Computed band gaps for a set of crystals of space group Immm

This section reports the band gaps of 11 crystals of space group Immm. The values were calculated with Quantum ESPRESSO, using r2SCAN. The crystal structures used here had previously been relaxed with PBE. The mean atomic mass in the table is not a calculated result but follows from the chemical formula.

```
crystal     band gap (eV)  mean atomic mass (u)
SrCa2F6             7.571                 31.31
BaCa2F6             7.349                 36.83
MgZn3F8             4.962                 31.04
LiC                 3.785                  9.48
MgMn3F8             3.385                 28.43
Ca2ZnO3             3.197                 32.26
ReB4                0.000                 45.89
HfW3O8              0.000                 71.50
Co2NiSi6            0.000                 38.34
Co3Ni2Si10          0.000                 38.34
Pd3Pt2              0.000                141.88
```

Separating the 4 crystals that contain fluorine from the others gives mean band gaps of 5.817 eV and 0.997 eV, respectively. When the crystals are compared in pairs, the one with the larger band gap usually has the lower mean atomic mass. Compare SrCa2F6 and LiC: the band gap is larger for SrCa2F6 (7.571 eV against 3.785 eV), whereas the mean atomic mass of SrCa2F6 is higher (31.31 u against 9.48 u). This does not follow the tendency.